**Log entry, crystals of two elements: volume per atom, band gap and density**

We ran RPBE+D3 calculations in GPAW on 11 crystals of two elements and collected their volume per atom, band gap and density in the table below. We list the mean atomic mass for reference only, since it comes from the formula and not from the calculations.

| crystal | structure | volume per atom (Å³) | mean atomic mass (u) | band gap (eV) | density (g/cm³) |
|---|---|---|---|---|---|
| Ga2Au | antifluorite | 19.42 | 112.14 | 0.00 | 9.59 |
| Al2Au | antifluorite | 18.11 | 83.64 | 0.00 | 7.67 |
| ZnTe | wurtzite | 28.79 | 96.49 | 1.37 | 5.57 |
| ZnO | wurtzite | 12.47 | 40.69 | 0.81 | 5.42 |
| InSe | P-6m2 | 30.30 | 96.90 | 0.30 | 5.31 |
| ZnSe | wurtzite | 22.89 | 72.18 | 1.49 | 5.24 |
| Li3Bi | P6_3/mmc | 20.39 | 57.45 | 0.40 | 4.68 |
| GaP | wurtzite | 21.07 | 50.35 | 1.40 | 3.97 |
| B6P | R-3m | 8.77 | 13.69 | 2.48 | 2.59 |
| Li3As | P6_3/mmc | 15.45 | 23.94 | 0.63 | 2.57 |
| Li3P | P6_3/mmc | 14.09 | 12.95 | 0.72 | 1.53 |

The density ranges from 1.53 g/cm³ for Li3P up to 9.59 g/cm³ for Ga2Au. If you sort by mean atomic mass, you will see the density climb along with it for most of the crystals, though not for every one. For InSe and Al2Au the rule breaks down. The mean atomic mass is 96.90 u for InSe and 83.64 u for Al2Au, while the density is 5.31 g/cm³ for InSe and 7.67 g/cm³ for Al2Au, so the density of InSe is lower. The lower density of InSe compared with Al2Au, despite its heavier atoms, comes from the room they take up: 30.30 Å³ per atom against 18.11 Å³. Density is the mean atomic mass divided by the volume per atom, so nothing else is needed to explain it. Averaged over the 3 crystals that contain phosphorus, the density is 2.70 g/cm³, compared with 5.76 g/cm³ for the remaining ones.